The unnamed code was used with r2SCAN to calculate change in volume per atom, substitution energy and maximum gap near the Fermi level. The calculations cover 13 point defects in crystals that contain tellurium. The table below gives the results.

| crystal | crystal structure | defect | change in volume (%) | substitution energy (eV) | max. gap near the Fermi level (eV) |
|---|---|---|---|---|---|
| Sb4Te4SeS | P1 | I-doped, cell of 30 atoms | 2.700 | 0.1 | 0.763 |
| Ga2Ag2TeS3 | C2 | Ge-doped, cell of 32 atoms | 1.076 | 2.0 | 0.710 |
| VAg3Te4 | P-43m | Se-doped, cell of 32 atoms | -0.761 | -0.4 | 0.605 |
| CdTe | wurtzite | Mn-doped, cell of 36 atoms | -0.580 | -0.1 | 1.190 |
| CdHg4Te5 | I-4m2 | Bi-doped, cell of 30 atoms | 2.809 | 1.2 | 0.406 |
| MgCd2Hg2Te5 | I-4m2 | Se-doped, cell of 30 atoms | -1.183 | -0.1 | 0.637 |
| MgHgTeSe | R3m | Sb-doped, cell of 28 atoms | 1.077 | 2.4 | 0.765 |
| GaBiTeO6 | P312 | Ge-doped, cell of 54 atoms | 0.720 | 2.4 | 2.656 |
| Cd3TeSe2 | P3m1 | As-doped, cell of 54 atoms | -0.151 | 2.0 | 0.677 |
| PbTe | rock salt | Mg-doped, cell of 32 atoms | -1.354 | -0.7 | 1.081 |
| Zn4BeTe2Se3 | Imm2 | Li-doped, cell of 30 atoms | -0.267 | -0.2 | 1.694 |
| HgZnTe2 | R3m | Au-doped, cell of 28 atoms | -0.042 | 1.4 | 0.291 |
| Bi2TeO2 | I4/mmm | Sn-doped, cell of 25 atoms | 0.967 | 0.2 | 0.259 |

The change in volume per atom and the substitution energy mostly rise together. Where the change in volume per atom is larger, the substitution energy is usually higher too. The tendency does not hold for every pair. For I-doped Sb4Te4SeS, the change in volume per atom is larger than for As-doped Cd3TeSe2 (2.700 % and -0.151 %), but the substitution energy is lower (0.1 eV and 2.0 eV).